**Calculated minimum direct gap, effective hole mass and effective electron mass of single layers**

Calculations with PBE+D3 in CP2K provide the minimum direct gap, effective hole mass and effective electron mass of 8 single layers, which are set out in the table below.

| crystal | minimum direct gap (eV) | hole mass (mₑ) | electron mass (mₑ) |
|---|---|---|---|
| GaInTeSe | 0.48 | 0.2 | 0.2 |
| SnSe2 | 1.10 | 0.4 | 0.3 |
| Cd2SbPS6 | 1.52 | 0.6 | 0.2 |
| BiSbTe2Se | 1.10 | 0.7 | 0.1 |
| PbO | 2.80 | 1.3 | 0.4 |
| SiPH6F | 5.50 | 3.5 | 0.5 |
| GePH6F | 5.06 | 3.5 | 0.6 |
| ZnSn3O4 | 2.71 | 4.0 | 0.7 |

As a rough tendency, rather than a strict rule, the effective hole mass is larger for those crystals whose minimum direct gap is larger. An exception can be seen in SiPH6F compared with ZnSn3O4, since SiPH6F has a larger minimum direct gap (5.50 eV as opposed to 2.71 eV) but a smaller effective hole mass (3.5 mₑ as opposed to 4.0 mₑ).

Of all the crystals listed, SiPH6F shows the largest minimum direct gap (5.50 eV), while the smallest minimum direct gap belongs to GaInTeSe (0.48 eV). The mean minimum direct gap is 0.89 eV among the 3 crystals that contain selenium and 3.52 eV among those that do not.